We calculate the defect formation energy, outward shift of the neighbours and maximum shift of a host atom of 14 zinc vacancies in crystals that contain oxygen with r2SCAN, using VASP, and collect the results in the table below.

```
crystal    crystal structure                                      defect  defect formation energy (eV)  mean outward shift of neighbours (Å)  max. shift of a host atom (Å)
MgZnO2                P4/mmm                Zn vacancy, cell of 31 atoms                          4.31                                  0.13                           0.14
ZnO                rock salt                Zn vacancy, cell of 31 atoms                          4.38                                  0.15                           0.15
Na2Zn2O3              P2_1/c                Zn vacancy, cell of 27 atoms                          5.20                                  0.28                           0.59
MgZn4CdO6               P3m1  Zn vacancy (site 3 of 4), cell of 35 atoms                          5.79                                  0.33                           0.35
TiZn2O4               P4_322  Zn vacancy (6-fold site), cell of 27 atoms                          5.89                                  0.12                           0.15
Mg2ZnO3                P-3m1                Zn vacancy, cell of 23 atoms                          5.98                                  0.08                           0.10
MgZn2O3                 P3m1  Zn vacancy (site 4 of 4), cell of 35 atoms                          6.10                                  0.24                           0.25
ZnCdO2                  P3m1  Zn vacancy (site 1 of 2), cell of 31 atoms                          6.18                                  0.21                           0.26
Zn2Ni3O8              P6_3mc  Zn vacancy (6-fold site), cell of 25 atoms                          6.22                                  0.07                           0.08
Zn2SnO4               spinel                Zn vacancy, cell of 27 atoms                          6.36                                  0.17                           0.26
ZnN2O6                  Pa-3                Zn vacancy, cell of 35 atoms                          6.38                                  0.10                           0.12
ScZnGaO4                 R3m                Zn vacancy, cell of 27 atoms                          6.41                                  0.17                           0.21
Ba2ZnWO6               Fm-3m                Zn vacancy, cell of 39 atoms                          6.64                                  0.05                           0.07
ZnGa2O4               spinel                Zn vacancy, cell of 27 atoms                          6.92                                  0.11                           0.12
```

The outward shift of the neighbours spans from 0.05 Å for the Zn vacancy in Ba2ZnWO6 to 0.33 Å for the Zn vacancy in MgZn4CdO6. The maximum shift of a host atom and the outward shift of the neighbours tend to move together: where the maximum shift of a host atom is larger, the outward shift of the neighbours is usually larger too. A comparison of the Zn vacancy in Zn2SnO4 and the Zn vacancy in MgZn2O3 runs against this tendency. The Zn vacancy in Zn2SnO4 has the larger maximum shift of a host atom of the two (0.26 Å against 0.25 Å), while its outward shift of the neighbours (0.17 Å) is smaller than that of the Zn vacancy in MgZn2O3 (0.24 Å). The defect energies refer to neutral defects, with atoms exchanged with the pure elements.